This brief covers 11 crystals of space group C2/c. Their mean nearest-neighbour distance and formation energy, as listed in the table, were calculated with PET-MAD-S 1.6 in UPET. The mean atomic mass column follows from the formulas and is not an outcome of the calculations.

```
crystal,mean atomic mass (u),mean nearest-neighbour distance (Å),formation energy (eV/atom)
Lu3InN4,87.0,2.337,-1.59
HfZn3AlGa2,77.3,2.756,-0.17
Sn3TeSe2,106.9,2.995,-0.36
LiNbSe3,67.4,2.571,-0.90
AlTlF4,51.2,1.942,-3.28
InAuS3,81.6,2.414,-0.35
LaNbS4,60.0,2.448,-1.64
BaN2,55.1,1.694,-0.72
Hg2As3I,125.5,2.622,-0.16
HfTi2CN2,52.4,2.148,-1.71
Pb3TeSe2,151.2,3.095,-0.62
```

The table shows a tendency for mean atomic mass and formation energy to increase together: where the mean atomic mass is higher, the formation energy is mostly higher. The tendency does not hold for Pb3TeSe2 compared with HfZn3AlGa2. Although the mean atomic mass of Pb3TeSe2 is higher, 151.2 u as opposed to 77.3 u, its formation energy of -0.62 eV/atom is lower than the -0.17 eV/atom of HfZn3AlGa2. Among the crystals listed, Hg2As3I has the highest formation energy (-0.16 eV/atom) and AlTlF4 the lowest (-3.28 eV/atom).